Formation energy, volume per atom and net spin moment per atom for a set of crystals that contain vanadium

For 10 crystals that contain vanadium I calculated the formation energy, volume per atom and net spin moment per atom with vdW-DF-cx, running the calculations in SIESTA. The table lists the results. Unlike the other columns, the mean atomic mass needs no calculation beyond the formula.

```
crystal   structure  formation energy (eV/atom)  volume per atom (Å³)  mean atomic mass (u)  net moment per atom (μB)
ScVI6         P-31m                       -1.35                 35.59                 107.2                      0.25
VAlBi        P3_112                        0.24                 18.55                  95.6                      0.21
VPtTe2S2       P2/m                       -0.53                 21.82                  94.2                      0.25
VGe2Sn        P-4m2                        0.57                 26.18                  78.7                      0.24
ScVBr6        P-31m                       -1.67                 28.87                  71.9                      0.25
V2MnFe       P4/mmm                       -0.25                 11.53                  53.2                      0.12
RbVCuN2       P-4m2                       -0.53                 15.91                  45.6                      0.18
ScVCl6        P-31m                       -1.93                 24.78                  38.6                      0.25
VCrO3           R3c                       -2.27                  9.53                  30.2                      0.00
ScVF6         P-31m                       -3.34                 14.63                  26.2                      0.25
```

On the whole, a larger volume per atom goes with a larger net spin moment per atom in this table. Compare VGe2Sn with ScVF6. With 26.18 Å³ against 14.63 Å³, VGe2Sn has a larger volume per atom, yet its net spin moment per atom of 0.24 μB is smaller than the 0.25 μB of ScVF6. The mean net spin moment per atom comes to 0.25 μB over the 4 crystals that contain scandium, and to 0.17 μB over all others.